Listed in the table are the bulk modulus, Fermi velocity and Young's modulus of 7 crystals of three elements, computed with r2SCAN+rVV10 using the VASP code. Do not mistake the mean atomic mass for a computed property, because it comes straight from the formula of each crystal.

```
crystal,structure,bulk modulus (GPa),mean atomic mass (u),mean Fermi velocity (×10⁵ m/s),Young's modulus (GPa)
AlRu2W,Heusler,282.67,103,2.51,120
Al2AuPd,Heusler,164.48,89,13.18,116
Lu2MgAl,Heusler,63.54,100,4.94,105
Lu2MgIn,Heusler,63.45,122,4.22,75
Lu2MgGa,Heusler,58.86,111,4.48,88
HgCdTe2,P4/mmm,57.36,142,6.52,61
ReSeS,R3m,32.10,99,2.38,34
```

AlRu2W stands out with the highest bulk modulus in the table (282.67 GPa), while the lowest bulk modulus belongs to ReSeS (32.10 GPa). Crystals with a higher Young's modulus tend to have a higher bulk modulus as well, although the trend is not strict. Not every pair follows this pattern. Compare Lu2MgGa and Lu2MgIn: Lu2MgGa has the higher Young's modulus, 88 GPa to 75 GPa, and still its bulk modulus, 58.86 GPa, is lower than the 63.45 GPa of Lu2MgIn. The 3 crystals that contain aluminium have a mean bulk modulus of 170.23 GPa, while the rest average 52.94 GPa.